This table contains density of states near the Fermi level and Fermi velocity of 6 crystals with the fcc structure, computed at the RPBE level with GPAW.

| crystal | DOS within 0.2 eV of the Fermi level (states/eV per atom) | mean Fermi velocity (×10⁵ m/s) |
|---|---|---|
| Ag | 0.3 | 13.8 |
| Ru | 1.1 | 6.6 |
| Nb | 1.5 | 4.8 |
| Pt | 1.9 | 3.9 |
| Co | 1.2 | 3.7 |
| Ni | 1.7 | 2.8 |

The Fermi velocity is highest for Ag and lowest for Ni, with values of 13.8 ×10⁵ m/s and 2.8 ×10⁵ m/s respectively. Crystals with a higher Fermi velocity mostly have a lower density of states near the Fermi level. Not all crystals follow this pattern. For Nb, the Fermi velocity is 4.8 ×10⁵ m/s and thus higher than the 3.7 ×10⁵ m/s of Co, while the density of states near the Fermi level of Nb (1.5 states/eV per atom) is higher than that of Co (1.2 states/eV per atom).